# Substitution energy, distance to the site's neighbours and change in volume per atom of gold-doped crystals

For 6 gold-doped crystals, the substitution energy, distance to the site's neighbours and change in volume per atom were calculated with PET-OMat-S, using UPET, and the results are collected in the following table.

| crystal | crystal structure | defect | substitution energy (eV) | mean distance to neighbours (Å) | change in volume (%) |
|---|---|---|---|---|---|
| CoNi2Si6 | P-3m1 | Au-doped, cell of 36 atoms | 2.62 | 2.509 | 3.3 |
| CoNiSi4 | R-3m | Au-doped, cell of 24 atoms | 2.03 | 2.511 | 4.1 |
| ZnBeSe2 | I-42d | Au-doped, cell of 32 atoms | 1.86 | 2.578 | 0.8 |
| AlPtMo6 | Pm-3 | Au-doped, cell of 32 atoms | 1.42 | 2.825 | 0.4 |
| KPt2Se3 | R-3m | Au-doped, cell of 24 atoms | 1.41 | 2.647 | 1.4 |
| Pd3Ru3Re2 | C2/m | Au-doped, cell of 32 atoms | 0.34 | 2.797 | 0.8 |

At the extremes of the table are Au-doped CoNi2Si6, whose substitution energy of 2.62 eV is the highest substitution energy listed, and Au-doped Pd3Ru3Re2, whose substitution energy of 0.34 eV is the lowest substitution energy. As a rule, though with some exceptions, the crystals with a larger distance to the site's neighbours are those with a lower substitution energy. Au-doped AlPtMo6 departs from this trend. Its distance to the site's neighbours is larger than that of Au-doped KPt2Se3 (2.825 Å against 2.647 Å), yet its substitution energy is higher (1.42 eV against 1.41 eV). Defect energies are reported for neutral defects, with atoms exchanged against the pure elements.